## Formation energy and mean nearest-neighbour distance for crystals of space group P4/mmm

This page collects calculated formation energy and mean nearest-neighbour distance for 9 crystals of space group P4/mmm. The calculations used PBE as implemented in the unnamed plane-wave code. Only the mean atomic mass is not a calculated value. It is derived from the formula.

| crystal | formation energy (eV/atom) | mean atomic mass (u) | mean nearest-neighbour distance (Å) |
|---|---|---|---|
| Si2GeSn | 0.3971 | 61.88 | 2.723 |
| Mn3Co2Ni | -0.0322 | 56.90 | 2.488 |
| PdPtSi2 | -0.2456 | 89.42 | 2.658 |
| Cs2PdBr4 | -1.3161 | 98.84 | 2.845 |
| Ba2YCu3O6 | -1.8935 | 54.18 | 2.091 |
| ZrHfZn2O6 | -1.9092 | 49.65 | 2.189 |
| Hf3GeO8 | -2.7139 | 61.34 | 2.179 |
| Ba2SrTi3O9 | -3.1068 | 43.32 | 2.151 |
| SrCaTi2O6 | -3.1075 | 31.94 | 2.108 |

Sorting by mean atomic mass roughly sorts by mean nearest-neighbour distance too: a higher mean atomic mass mostly goes with a larger mean nearest-neighbour distance. Compare Ba2YCu3O6 and Ba2SrTi3O9: the mean atomic mass of Ba2YCu3O6 is higher (54.18 u against 43.32 u), while its mean nearest-neighbour distance of 2.091 Å is smaller than the 2.151 Å of Ba2SrTi3O9.